# Density, mean nearest-neighbour distance and band gap for crystals of space group R3 that contain sulfur

We calculated the density, mean nearest-neighbour distance and band gap of 9 crystals of space group R3 that contain sulfur with PBE, using Quantum ESPRESSO. The values are collected below. Unlike the other columns, the mean atomic mass needs no calculation and follows from the formula.

| crystal | density (g/cm³) | mean nearest-neighbour distance (Å) | mean atomic mass (u) | band gap (eV) |
|---|---|---|---|---|
| Pd4Te3S5 | 6.6 | 2.50 | 80.7 | 0.000 |
| Pd4Se5S3 | 6.5 | 2.38 | 76.4 | 0.000 |
| GaIn2BiS6 | 5.0 | 2.55 | 70.1 | 1.109 |
| Pd4TeS7 | 5.7 | 2.26 | 64.8 | 0.000 |
| GaIn3S6 | 4.6 | 2.52 | 60.7 | 0.188 |
| TaV2MoS6 | 5.6 | 2.39 | 57.1 | 0.000 |
| Li2HfWS6 | 4.8 | 2.39 | 56.9 | 0.713 |
| Sc2GaInS6 | 3.7 | 2.52 | 46.7 | 0.928 |
| MgSO | 2.9 | 1.87 | 24.1 | 2.081 |

Sorting by density roughly reverses the order by band gap: a higher density mostly goes with a smaller band gap. An exception appears with GaIn2BiS6, whose density of 5.0 g/cm³ exceeds that of GaIn3S6 (4.6 g/cm³). Its band gap, 1.109 eV, is nevertheless larger than that of GaIn3S6, 0.188 eV. The mean band gap is 0.000 eV for the 3 crystals that contain palladium and 0.837 eV for all others.